For 9 crystals that contain strontium, the volume per atom, density and band gap listed here were obtained from calculations with PBE, carried out in Quantum ESPRESSO 7.5.

```
crystal,volume per atom (Å³),density (g/cm³),band gap (eV)
SrCaNb2O6 (P4mm),13.326,5.10,0.00
BaSrTiNbO6 (Pmmm),13.211,5.80,0.00
SrSO3 (P2_1/m),14.693,3.79,4.48
BaSrCrBiSe6 (F-43m),29.125,5.47,0.00
SrMnO3 (P6_3/mmc),12.771,4.96,0.22
SrCaBr2Cl2 (R3m),29.981,3.31,4.57
SrHfZn2 (P4/mmm),22.482,7.33,0.00
Sr2Fe2O5 (P4/mmm),12.780,5.30,0.00
SrYCuAgO5 (P4mm),13.756,5.74,0.00
```

The band gap and the volume per atom do not appear to be related in any systematic way here. Of the crystals listed, 6 contain oxygen. Their mean volume per atom is 13.423 Å³, compared with 27.196 Å³ for the others.

Measured band gaps are usually larger than those obtained with PBE. With PBE, volumes tend to come out slightly too large. The densities are correspondingly somewhat too low.